Table: outward shift of the neighbours, defect formation energy and maximum shift of a host atom of point defects in crystals that contain oxygen

Below are outward shift of the neighbours, defect formation energy and maximum shift of a host atom of 9 point defects in crystals that contain oxygen. All values come from optB88-vdW calculations run in SIESTA.

```
crystal,crystal structure,defect,mean outward shift of neighbours (Å),defect formation energy (eV),max. shift of a host atom (Å)
Si3SnO8,Cmmm,"Si vacancy (site 1 of 2), cell of 23 atoms",0.137,12.41,0.3
CaCl2O4,–,"Ca vacancy, sheet, cell of 27 atoms",0.307,9.48,0.3
SiPb6O8,P6_3mc,"Si-on-Pb antisite (site 1 of 2), cell of 30 atoms",-0.228,-0.86,0.5
Ru3PbO8,Cmmm,"O vacancy (next to 1 O, 1 Pb and 2 Ru), cell of 23 atoms",-0.246,2.44,0.8
NbAlO4,P2_12_12,"O vacancy (next to 1 Al and 2 Nb), cell of 23 atoms",0.063,6.68,0.4
Na2CaOF2,P4/mmm,"Ca vacancy, cell of 23 atoms",0.188,9.31,0.7
Ba2NbSnO6,P4/mmm,"O vacancy (next to 2 Sn), cell of 29 atoms",-0.209,3.09,0.2
IrO2,P4_2/mnm,"Ir vacancy, cell of 23 atoms",0.074,-0.16,0.1
Au2O,Pn-3m,"Au vacancy, cell of 23 atoms",-0.340,0.04,0.3
```

The outward shift of the neighbours and the defect formation energy tend to rise together, with some exceptions. The Si-on-Pb antisite in SiPb6O8 and the Au vacancy in Au2O run against this: the Si-on-Pb antisite in SiPb6O8 has the larger outward shift of the neighbours (-0.228 Å against -0.340 Å), yet its defect formation energy is lower, -0.86 eV against 0.04 eV. The defect formation energy ranges from -0.86 eV for the Si-on-Pb antisite in SiPb6O8 to 12.41 eV for the Si vacancy in Si3SnO8.

For each defect: neutral charge, atoms added or removed via the pure elements.